We report the formation energy and volume per atom of 9 crystals that contain strontium. Each value was calculated with PBEsol+D3, as implemented in SIESTA.

```
crystal	formation energy (eV/atom)	volume per atom (Å³)
SrMgSe2 (R-3m)	-1.749	24.5
BaSrCl4 (P4/mmm)	-2.835	29.5
Sr2Au2AsP (P-6m2)	-0.960	22.9
BaSrO4 (I422)	-2.029	14.7
BaSrO4 (Cmmm)	-2.164	14.9
Sr2Sb2S3O2 (C2/m)	-1.808	20.9
BaSrCd4P4 (C2/m)	-0.646	23.4
SrMgO4 (I422)	-1.760	11.5
SrCaO4 (I422)	-2.121	12.3
```

Across these crystals, the volume per atom does not follow the formation energy in any clear way.